For 14 sheets that contain molybdenum I computed the minimum direct gap and mean nearest-neighbour distance with LDA in SIESTA. The table gives the results.

```
crystal                         form  minimum direct gap (eV)  mean nearest-neighbour distance (Å)
ZrMo2O8                 single layer                     3.22                                1.783
MoS2           turned 180°, S over S                     1.86                                2.389
W2MoSe3S3               single layer                     1.82                                2.432
Mo2TeSeS2               single layer                     1.55                                2.471
MoTeS                   single layer                     1.54                                2.510
MoSe2           parallel, Se over Mo                     1.53                                2.527
Mo2SeS3                     2 layers                     1.51                                2.410
WMoSe2S2                    3 layers                     1.44                                2.432
WMoSe4                      4 layers                     1.25                                2.529
WMoTe4                  single layer                     1.18                                2.717
W2MoTe6                 single layer                     1.16                                2.717
MoSeS      parallel, S over a hollow                     1.10                                2.435
MoTe4Br                 single layer                     0.91                                2.777
MoTeSe                      2 layers                     0.88                                2.594
```

The minimum direct gap and the mean nearest-neighbour distance tend to run against each other: a larger minimum direct gap mostly comes with a smaller mean nearest-neighbour distance. This does not hold for Mo2TeSeS2 and Mo2SeS3. With 1.55 eV against 1.51 eV, Mo2TeSeS2 has the larger minimum direct gap, yet its mean nearest-neighbour distance is larger: 2.471 Å against 2.410 Å. Of all entries, ZrMo2O8 shows the largest minimum direct gap, at 3.22 eV, while the smallest minimum direct gap belongs to MoTeSe, at 0.88 eV. Taking the 6 crystals that contain tellurium separately, I get a mean minimum direct gap of 1.20 eV. The other crystals average 1.72 eV.